## Calculated elastic constant C11, Young's modulus and bulk modulus of crystals that contain copper

The table below lists the calculated elastic constant C11, Young's modulus and bulk modulus of 10 crystals that contain copper, obtained with PET-OMat-S in UPET. Mean atomic masses need no calculation of this kind, since they follow from the formula.

| crystal | C11 (GPa) | mean atomic mass (u) | Young's modulus (GPa) | bulk modulus (GPa) |
|---|---|---|---|---|
| CdCuGe2P4 (I-4) | 98.3 | 56 | 80 | 71.55 |
| Zn2AlCu3 (P4/mmm) | 126.0 | 58 | 98 | 117.27 |
| TiCu2Ag (I-4m2) | 139.4 | 71 | 86 | 125.50 |
| Al4CoCu2Ir (P4mm) | 209.8 | 61 | 183 | 151.84 |
| La2VCuO6 (P4/mmm) | 289.0 | 49 | 79 | 164.26 |
| Al4CuPt3 (R3) | 254.3 | 95 | 158 | 166.44 |
| Al2Ni2CuPt (P4mm) | 180.5 | 72 | 135 | 167.06 |
| CoCuPt (P3m1) | 336.3 | 106 | 210 | 185.95 |
| AlCoCuIr (F-43m) | 219.3 | 85 | 176 | 188.15 |
| CuRu3 (P-6m2) | 447.4 | 92 | 313 | 237.01 |

Reading down the column, CuRu3 has the highest elastic constant C11, 447.4 GPa, and CdCuGe2P4 the lowest, 98.3 GPa. Elastic constant C11 and bulk modulus tend to move together here, a higher elastic constant C11 mostly coming with a higher bulk modulus. Against the tendency, La2VCuO6 combines a higher elastic constant C11 than Al2Ni2CuPt (289.0 GPa against 180.5 GPa) with a bulk modulus that is lower (164.26 GPa against 167.06 GPa).

Whether every one of these crystals can actually be made is not shown by such calculations. Some exist only on paper.